The table below covers 7 crystals of space group Cmmm. Its columns give the bulk modulus, shear modulus and transverse speed of sound. None of these values was measured. They come from PBEsol calculations in VASP.

```
crystal	bulk modulus (GPa)	shear modulus (GPa)	transverse speed of sound (km/s)
Cs2Pb2I3Br3	18	7.1	1.21
SnPb3Se4	54	30.2	1.96
Nb3Cu	176	50.6	2.39
NbAl	155	74.7	3.51
Nb2WMo	242	89.1	2.75
VAl	154	83.2	4.22
TaNb	196	53.5	2.04
```

Compare the transverse speed of sound with the shear modulus. On the whole, a higher transverse speed of sound comes with a higher shear modulus. The tendency does not always hold. For Nb3Cu the transverse speed of sound is 2.39 km/s, for TaNb it is 2.04 km/s. The shear modulus of Nb3Cu is 50.6 GPa, which is lower than the 53.5 GPa of TaNb. Of all crystals here, Nb2WMo has the highest shear modulus: 89.1 GPa. Cs2Pb2I3Br3 has the lowest shear modulus: 7.1 GPa.